This table gathers calculated values of maximum atomic spin moment and density of states near the Fermi level for 6 point defects in crystals that contain copper. The calculations used LDA and were run in SIESTA. The crystal structures were relaxed beforehand with r2SCAN.

| crystal | crystal structure | defect | max. spin moment of an atom (μB) | DOS within 0.4 eV of the Fermi level (states/eV per atom) |
|---|---|---|---|---|
| Al3CoCuIr | P4mm | Co-on-Al antisite (next to 6 Al, 4 Co and 4 Ir), cell of 24 atoms | 1.5 | 0.492 |
| Mg6GaCu | Amm2 | Mn-doped, cell of 32 atoms | 3.6 | 0.375 |
| CrCuSe2 | R3m | 14.3% Co | 3.0 | 0.399 |
| CuAu | P4/mmm | Mn-doped, cell of 32 atoms | 3.8 | 0.303 |
| Cu | fcc | Cr-doped, cell of 27 atoms | 3.1 | 0.312 |
| NiCu9 | P-6m2 | 11.1% Ag | 0.1 | 0.464 |

The maximum atomic spin moment and the density of states near the Fermi level broadly move in opposite directions: where the maximum atomic spin moment is larger, the density of states near the Fermi level is mostly lower. The trend does not hold for the Co-on-Al antisite in Al3CoCuIr and NiCu9 with 11.1% Ag. Although the Co-on-Al antisite in Al3CoCuIr has the larger maximum atomic spin moment (1.5 μB versus 0.1 μB), its density of states near the Fermi level of 0.492 states/eV per atom is higher than the 0.464 states/eV per atom of NiCu9 with 11.1% Ag. The maximum atomic spin moment is largest for Mn-doped CuAu (3.8 μB) and smallest for NiCu9 with 11.1% Ag (0.1 μB).